Here are the calculated effective electron mass and minimum direct gap of 9 crystals that contain nitrogen. Method: PBE, run in CP2K. Before the calculations, the structures were relaxed with PBEsol. Mean atomic masses come from the formulas, not from the calculations.

```
crystal,electron mass (mₑ),minimum direct gap (eV),mean atomic mass (u)
ZnSiN2 (Pna2_1),0.369,3.848,30
SiGe5N8 (Cc),0.307,2.930,36
YAl3Ga2N6 (Cm),0.257,2.734,33
Sc2AlGaN4 (P3m1),0.335,2.678,30
Zr3Si3N8 (P-6),0.487,2.119,34
Al7InN8 (P3m1),0.480,1.490,26
Sc4GaN5 (R-3m),0.306,1.331,32
Al3Ga3In2N8 (Pm),0.183,1.151,39
GeSn2N4 (Pm),0.158,0.650,52
```

Where the effective electron mass is larger, the mean atomic mass is usually lower. The trend fails for Zr3Si3N8 and Sc2AlGaN4. Zr3Si3N8 has the larger effective electron mass of the two, 0.487 mₑ against 0.335 mₑ. Still, its mean atomic mass is higher, at 34 u against 30 u. SiGe5N8 and YAl3Ga2N6 break the trend too. The effective electron mass is 0.307 mₑ for SiGe5N8 and 0.257 mₑ for YAl3Ga2N6, so it is larger for SiGe5N8. The mean atomic mass is 36 u for SiGe5N8 and 33 u for YAl3Ga2N6, so SiGe5N8's mean atomic mass is higher.